**The density and volume per atom of crystals of space group Pm-3n from calculation**

For each of 6 crystals of space group Pm-3n, the table gives the density and volume per atom as calculated with TM in VASP 6.6.1.

```
crystal,density (g/cm³),volume per atom (Å³)
NiMo3,10.068,14.3
AlMo3,8.663,15.1
PtMo3,13.010,15.4
PtW3,19.815,15.6
Mo3Sn,10.263,16.4
Nb3Ge,8.675,16.8
```

The volume per atom is largest for Nb3Ge (16.8 Å³) and smallest for NiMo3 (14.3 Å³). Across the table, the volume per atom and the density vary without a clear pattern between them. The density follows from two numbers: the mean atomic mass in u and the volume per atom in Å³. Their ratio, times 1.6605, is the density in g/cm³.